The table below lists the density of states near the Fermi level and maximum atomic spin moment of 9 films that contain barium. All values were calculated with PBEsol in SIESTA 5.4.2.

```
crystal              crystal structure                     film  DOS within 0.2 eV of the Fermi level (states/eV per atom)  max. spin moment of an atom (μB)
BaMoS3(10-10)                 P6_3/mmc                    5.8 Å                                                        0.5                             1.068
Ba2TiMnSe5S(10-10)                   –   12 Å, S at the surface                                                        0.3                             2.807
Ba2TiMnSe6(10-10)                    –  12 Å, Se at the surface                                                        0.3                             2.813
Ba2TiMnTeSe5(10-10)                  –  12 Å, Te at the surface                                                        0.4                             2.821
BaFe2S2O(100)                     Pmmn                    7.7 Å                                                        0.5                             3.027
BaMn2P2(101)                         –    7 Å, P at the surface                                                        0.8                             3.109
BaMn2AsP(101)                        –   7 Å, As at the surface                                                        0.8                             3.260
BaMn2SbP(101)                        –   7 Å, Sb at the surface                                                        0.8                             3.322
BaCr2As2(101)                   I4/mmm                   11.4 Å                                                        0.7                             3.346
```

Among these crystals the maximum atomic spin moment is largest for BaCr2As2(101) and smallest for BaMoS3(10-10), with values of 3.346 μB and 1.068 μB. As a rule, crystals with a higher density of states near the Fermi level also have a larger maximum atomic spin moment, though the tendency is not strict. One exception is BaMoS3(10-10). Its density of states near the Fermi level is higher than that of Ba2TiMnSe6(10-10) (0.5 states/eV per atom against 0.3 states/eV per atom), yet its maximum atomic spin moment is smaller (1.068 μB against 2.813 μB).